**Computed elastic constant C12, elastic constant C11 and density for crystals that contain indium**

The entries in the table are the elastic constant C12, elastic constant C11 and density of 8 crystals that contain indium, computed with MACE-MPA-0+D3(BJ) in MACE.

| crystal | C12 (GPa) | C11 (GPa) | density (g/cm³) |
|---|---|---|---|
| In2TeSe (P6_3mc) | 19.19 | 49.8 | 5.54 |
| Al4In4Te2Se3S3 (P3m1) | 24.79 | 64.2 | 4.35 |
| InS (P6_3/mmc) | 30.26 | 84.4 | 4.50 |
| AlGa2In2Sb5 (R3m) | 34.37 | 84.3 | 5.37 |
| Y2GaInSe6 (P-6m2) | 64.97 | 74.1 | 5.11 |
| GaIn5N6 (P3m1) | 93.12 | 199.1 | 6.67 |
| InN (wurtzite) | 97.36 | 196.4 | 6.76 |
| YScInN3 (P3m1) | 116.24 | 351.0 | 6.30 |

Of the crystals listed, InN has the highest density, 6.76 g/cm³, and Al4In4Te2Se3S3 the lowest, 4.35 g/cm³. The density and the elastic constant C12 go roughly hand in hand: a higher density usually comes with a higher elastic constant C12. In2TeSe and InS go against this trend. In2TeSe has the higher density of the two (5.54 g/cm³ against 4.50 g/cm³), yet its elastic constant C12, 19.19 GPa, is lower than that of InS, 30.26 GPa.